### Listing of density and volume per atom for crystals of space group P6/mmm

We calculate density and volume per atom for 18 crystals of space group P6/mmm with LAK, using VASP, and list them below. The formula alone fixes the mean atomic mass, so no calculation enters that column.

| crystal | mean atomic mass (u) | density (g/cm³) | volume per atom (Å³) |
|---|---|---|---|
| BaPt5 | 185 | 15.081 | 20.4 |
| LaIr5 | 183 | 16.544 | 18.4 |
| BaSrPt10 | 181 | 15.063 | 20.0 |
| Hf4Al3 | 114 | 9.652 | 19.5 |
| YGa2 | 76 | 5.872 | 21.5 |
| SrGa2 | 76 | 4.728 | 26.6 |
| Gd2O3 | 72 | 6.006 | 20.0 |
| CoGe | 66 | 7.786 | 14.0 |
| HfNbB4 | 52 | 8.918 | 9.8 |
| TiTaB4 | 45 | 8.387 | 9.0 |
| HfTiB4 | 45 | 7.982 | 9.3 |
| MoB2 | 39 | 7.288 | 8.9 |
| NbB2 | 38 | 6.641 | 9.5 |
| ZrNbB4 | 38 | 6.315 | 10.0 |
| ZrB2 | 38 | 5.971 | 10.5 |
| TiNbB4 | 31 | 5.596 | 9.1 |
| Sc2O3 | 28 | 3.023 | 15.2 |
| AlB2 | 16 | 3.202 | 8.4 |

As a rule, where the volume per atom is larger, the mean atomic mass is higher too. Not every pair follows the rule. The volume per atom of Sc2O3 is larger than that of TiTaB4, 15.2 Å³ against 9.0 Å³, yet its mean atomic mass, 28 u, is lower than that of TiTaB4, 45 u.